Crystals of four elements: volume per atom and transverse speed of sound

Using UPET 0.3.1 with PET-OMat-S, we obtained the volume per atom and transverse speed of sound of 13 crystals of four elements, listed in the table below. No calculation was needed for the mean atomic mass, which follows from the formula.

```
crystal              mean atomic mass (u)  volume per atom (Å³)  transverse speed of sound (km/s)
TaNbAgMo3 (Cmm2)                   111.60                  16.8                              1.83
MgPbSeS (P4/mmm)                    85.63                  24.6                              2.35
CoNi2Cu4Ir (Pc)                     77.84                  11.9                              2.52
Hf2FeAgO6 (R3)                      61.67                  12.4                              2.59
SiGeSn4N8 (Pm)                      49.12                  15.2                              2.71
MnFe2Ni5Pd4 (Pmmm)                  73.81                  12.8                              2.79
TiNi3Ir3W (Pmm2)                   123.06                  13.4                              2.86
Sc2FeBiO6 (R3)                      45.07                  12.5                              3.24
TiAl4Co6Mo (I4/mmm)                 50.45                  12.1                              3.67
Nb4V2C3N3 (P3m1)                    45.96                  10.5                              3.92
Zr2HfTiN4 (P2/m)                    58.10                  11.4                              4.01
Ta2Cr3CN4 (Amm2)                    58.59                   9.3                              4.36
Sc2Al2InN5 (C2/c)                   32.87                  10.7                              5.03
```

Sc2Al2InN5 reaches the highest transverse speed of sound in the table (5.03 km/s), while TaNbAgMo3 has the lowest (1.83 km/s). The table shows a tendency for the volume per atom to drop as the transverse speed of sound rises. Compare TiNi3Ir3W and CoNi2Cu4Ir: the transverse speed of sound is 2.86 km/s for TiNi3Ir3W and 2.52 km/s for CoNi2Cu4Ir, while the volume per atom is 13.4 Å³ and 11.9 Å³. Against the tendency, the volume per atom of TiNi3Ir3W is larger. Crystals that contain nitrogen (5 in the table) reach a mean transverse speed of sound of 4.01 km/s, compared with 2.73 km/s for the rest. Some of these crystals exist only on paper, and calculations like these cannot show which of them can be made.